Crystals of four elements: degree of spin polarisation near the Fermi level, density of states near the Fermi level and maximum atomic spin moment

For 13 crystals of four elements, the table gives the degree of spin polarisation near the Fermi level, density of states near the Fermi level and maximum atomic spin moment as calculated with AM05. The calculations were run in Quantum ESPRESSO. The structures used here come from an earlier relaxation with PBEsol, not with the method used for these values.

| crystal | structure | degree of spin polarisation (%) | DOS within 0.2 eV of the Fermi level (states/eV per atom) | max. spin moment of an atom (μB) |
|---|---|---|---|---|
| Mn3Ni2PtSb3 | P3m1 | 89.91 | 0.25 | 3.60 |
| La2ScFeSe6 | Fm-3m | 84.63 | 0.55 | 0.88 |
| Fe2RuBiO6 | R3 | 82.53 | 0.52 | 3.37 |
| Co2PdPt3Si3 | Amm2 | 72.81 | 0.74 | 1.08 |
| Fe2CoNiB4 | Pm | 60.99 | 0.55 | 0.68 |
| TaFePb2O6 | P4/mmm | 44.66 | 0.29 | 3.12 |
| Fe2CoCuB4 | Imm2 | 41.11 | 0.53 | 0.83 |
| FeRuBi2O6 | R3 | 39.18 | 0.58 | 3.38 |
| Ba2SrIrO6 | Fm-3m | 29.03 | 0.31 | 1.01 |
| MnCoTeSe | P3m1 | 19.21 | 0.85 | 3.31 |
| TiVCN | P3m1 | 6.33 | 0.91 | 0.14 |
| SrCaRu2O6 | Imm2 | 5.28 | 0.74 | 0.65 |
| Nb3Co3SiGe2 | P-62m | 2.44 | 0.85 | 0.41 |

TiVCN has the highest density of states near the Fermi level in the table, 0.91 states/eV per atom, and Mn3Ni2PtSb3 the lowest, 0.25 states/eV per atom. There is a general tendency for the density of states near the Fermi level to fall as the degree of spin polarisation near the Fermi level rises, though not in every case. This does not hold for Co2PdPt3Si3 and Ba2SrIrO6. Although Co2PdPt3Si3 has a higher degree of spin polarisation near the Fermi level, 72.81 % against 29.03 %, its density of states near the Fermi level of 0.74 states/eV per atom is higher than the 0.31 states/eV per atom of Ba2SrIrO6.